# Ionisation energy, electron affinity and minimum direct gap for a set of films with (10-10) faces

Below are the calculated ionisation energy, electron affinity and minimum direct gap of 11 films with (10-10) faces. All values were obtained with LDA in CP2K 2026.2. Prior to these calculations, the structures were relaxed with PBE.

| crystal | crystal structure | film | ionisation energy (eV) | electron affinity (eV) | minimum direct gap (eV) |
|---|---|---|---|---|---|
| ZnO(10-10) | wurtzite | 8.5 Å | 6.244 | 5.2 | 1.021 |
| MgTe(10-10) | wurtzite | 12.0 Å | 6.147 | 3.9 | 2.229 |
| Mg6Te2SeS3(10-10) | P31m | 19.2 Å | 6.112 | 4.1 | 2.037 |
| GaN(10-10) | wurtzite | 8.4 Å | 6.033 | 4.6 | 1.553 |
| Zn3Si2GeN6(10-10) | P31m | 9.4 Å | 5.556 | 4.8 | 0.785 |
| PbS(10-10) | P6_3mc | 10.7 Å | 5.202 | 4.6 | 0.639 |
| Mg2Zn3SnSe3S3(10-10) | P31m | 12.1 Å | 5.105 | 3.7 | 1.407 |
| Si(10-10) | P6_3/mmc | 10.0 Å, H-capped | 4.543 | 3.7 | 0.821 |
| Sc2AlN3(10-10) | P-3m1 | 8.1 Å | 4.258 | 3.5 | 0.793 |
| TiSiC2(10-10) | P6_3mc | 13.8 Å | 3.556 | 3.3 | 0.297 |
| Na3Sb(10-10) | P6_3/mmc | 4.6 Å | 3.018 | 2.6 | 0.414 |

Of the crystals listed, MgTe(10-10) has the largest minimum direct gap (2.229 eV) and TiSiC2(10-10) the smallest minimum direct gap (0.297 eV). In most cases, a larger minimum direct gap goes with a higher ionisation energy. The tendency does not hold for Mg6Te2SeS3(10-10) and ZnO(10-10). The minimum direct gap of Mg6Te2SeS3(10-10) is larger, 2.037 eV against 1.021 eV, but its ionisation energy, 6.112 eV, is lower than that of ZnO(10-10), 6.244 eV. The 3 crystals that contain magnesium have a mean minimum direct gap of 1.891 eV, the others one of 0.790 eV.